## Crystals of space group R3m: degree of spin polarisation near the Fermi level and density of states near the Fermi level

VASP 6.6.1 calculations with PBEsol gave the degree of spin polarisation near the Fermi level and density of states near the Fermi level of the 10 crystals of space group R3m tabulated below.

```
crystal     degree of spin polarisation (%)  DOS within 0.2 eV of the Fermi level (states/eV per atom)
Mn2NiAgSb2                            11.55                                                        0.3
MgCdCu2O4                             13.49                                                        0.7
Mn2CdNiSb2                            14.78                                                        0.5
CoNi2Ru                               22.91                                                        1.3
Hf2Nb2CrC5                            23.16                                                        0.4
Al2CoCu2                              36.57                                                        0.7
CoNi2Cu2                              52.52                                                        1.0
Ni4PdPt2                              67.02                                                        1.6
Fe2Pt2SnSb                            70.28                                                        1.3
CeGa3B3                               79.51                                                        1.1
```

The density of states near the Fermi level mostly follows the degree of spin polarisation near the Fermi level, being higher in crystals whose degree of spin polarisation near the Fermi level is higher. Against this, Hf2Nb2CrC5 has a higher degree of spin polarisation near the Fermi level than MgCdCu2O4 (23.16 % against 13.49 %) but a lower density of states near the Fermi level (0.4 states/eV per atom against 0.7 states/eV per atom).